**Maximum gap near the Fermi level, distance to the site's neighbours and change in volume per atom of point defects in crystals that contain hydrogen**

For 7 point defects in crystals that contain hydrogen we calculated the maximum gap near the Fermi level, distance to the site's neighbours and change in volume per atom with r2SCAN, using GPAW, and the results are collected in the table below.

| crystal | crystal structure | defect | max. gap near the Fermi level (eV) | mean distance to neighbours (Å) | change in volume (%) |
|---|---|---|---|---|---|
| Na2LiAlH6 | Fm-3m | Pb-doped, cell of 40 atoms | 1.8 | 2.14 | 13.7 |
| RbNaH2 | P4/mmm | Cs-doped, cell of 32 atoms | 2.3 | 2.88 | 2.4 |
| RbLi2H3 | P-3m1 | 25% Mg | 2.4 | 2.20 | 3.7 |
| LiHS | Pmc2_1 | Br-doped, cell of 24 atoms | 2.6 | 2.51 | 1.7 |
| CsH | CsCl type | Cl-doped, cell of 32 atoms | 3.2 | 3.42 | 2.7 |
| KH | rock salt | Na-doped, cell of 32 atoms | 3.6 | 2.64 | -2.4 |
| H4NF | P6_3mc | 12.5% O | 6.3 | 1.17 | 1.1 |

At one end of the range sits H4NF with 12.5% O, whose maximum gap near the Fermi level is 6.3 eV, and at the other end sits Pb-doped Na2LiAlH6, with 1.8 eV. On the whole, crystals with a larger maximum gap near the Fermi level tend to have a smaller change in volume per atom, although the trend is not without exceptions. RbLi2H3 with 25% Mg and Cs-doped RbNaH2 run against this tendency. Although the maximum gap near the Fermi level of RbLi2H3 with 25% Mg is larger, 2.4 eV as against 2.3 eV, its change in volume per atom (3.7 %) is larger than that of Cs-doped RbNaH2 (2.4 %). Taken as a group, the 3 crystals that contain lithium average 2.3 eV in maximum gap near the Fermi level, against 3.9 eV for all other entries.